### Maximum shift of a host atom and defect formation energy of carbon interstitials

Calculated maximum shift of a host atom and defect formation energy for 14 carbon interstitials follow. Method: PBEsol, program: GPAW.

```
crystal   crystal structure                                                                     defect  max. shift of a host atom (Å)  defect formation energy (eV)
C                   diamond                                           C interstitial, cell of 55 atoms                           0.63                          12.5
SiC                    P3m1                                           C interstitial, cell of 41 atoms                           0.64                           7.1
GeSiC2                  R3m                                           C interstitial, cell of 29 atoms                           0.66                           5.8
Si5SnC6                  Cm                                           C interstitial, cell of 25 atoms                           0.51                           5.6
WB                     Cmcm                                           C interstitial, cell of 29 atoms                           0.53                           4.1
Rb2SbBr6              Fm-3m                                           C interstitial, cell of 37 atoms                           1.35                           3.6
YNbSi4                 Amm2                                           C interstitial, cell of 31 atoms                           0.23                           2.8
MnGa4                 Im-3m                                           C interstitial, cell of 31 atoms                           0.13                           2.7
TlMo3Te3             P6_3/m                                           C interstitial, cell of 29 atoms                           0.14                           2.1
ScNbSi4              I4/mmm                                           C interstitial, cell of 25 atoms                           0.59                           1.2
Ge7C                   P3m1                                           C interstitial, cell of 33 atoms                           0.75                           1.1
Ge3C                 P6_3mc                                           C interstitial, cell of 33 atoms                           0.67                           0.4
Zr2Al                I4/mcm  C interstitial, −0.8% biaxial strain in the (001) plane, cell of 25 atoms                           0.21                          −0.4
Ta                      bcc                                           C interstitial, cell of 33 atoms                           0.39                          −0.9
```

In this set, defect formation energy does not follow maximum shift of a host atom in any clear way. The C interstitial in Rb2SbBr6 has the largest maximum shift of a host atom, 1.35 Å. The C interstitial in MnGa4 has the smallest, 0.13 Å. Compare the C interstitial in GeSiC2 and the C interstitial in Ge3C: maximum shift of a host atom nearly equal at 0.66 Å and 0.67 Å, defect formation energy well apart at 5.8 eV and 0.4 eV. The defects are treated as neutral, with energies for atom exchange against the pure elements.